**Computed change in volume per atom and distance to the site's neighbours for chlorine-doped crystals**

We consider 12 chlorine-doped crystals. Their change in volume per atom and distance to the site's neighbours were calculated at the MACE-MPA-0 level with MACE and are listed in the table.

| crystal | crystal structure | defect | change in volume (%) | mean distance to neighbours (Å) |
|---|---|---|---|---|
| LaB4C2 | Amm2 | Cl-doped, cell of 28 atoms | 13.90 | 2.597 |
| GeSnO4 | Cmmm | Cl-doped, cell of 24 atoms | 6.40 | 2.413 |
| Co2B | I4/mcm | Cl-doped, cell of 24 atoms | 5.86 | 2.306 |
| Na6MgO4 | P6_3mc | Cl-doped, cell of 44 atoms | 4.84 | 2.585 |
| MgZn5O6 | P3m1 | Cl-doped, cell of 36 atoms | 3.17 | 2.435 |
| TaNbC2 | P-6m2 | Cl-doped, cell of 32 atoms | 2.92 | 2.452 |
| Hf2CN | P4/mmm | Cl-doped, cell of 32 atoms | 2.66 | 2.468 |
| CsOs2O6 | Fd-3m | Cl-doped, cell of 36 atoms | 2.02 | 2.425 |
| CdS | I-4m2 | Cl-doped, −0.5% biaxial strain in the (001) plane, cell of 32 atoms | 0.66 | 2.805 |
| Mg4Se3S | Pm-3m | Cl-doped, cell of 32 atoms | 0.55 | 2.861 |
| MnZn2Te3 | Imm2 | Cl-doped, cell of 36 atoms | 0.28 | 2.952 |
| HfSO | P2_13 | Cl-doped, cell of 24 atoms | 0.19 | 2.903 |

Crystals with a larger change in volume per atom tend to have a smaller distance to the site's neighbours, although the trend is not strict. Compared with Cl-doped CsOs2O6, Cl-doped LaB4C2 has a larger change in volume per atom (13.90 % versus 2.02 %) but a distance to the site's neighbours that is larger (2.597 Å versus 2.425 Å), contrary to the general tendency. Among these crystals, Cl-doped MnZn2Te3 has the largest distance to the site's neighbours, 2.952 Å, and Cl-doped Co2B the smallest, 2.306 Å. A mean distance to the site's neighbours of 2.856 Å is found for the 3 crystals that contain sulfur, compared with 2.515 Å for the rest.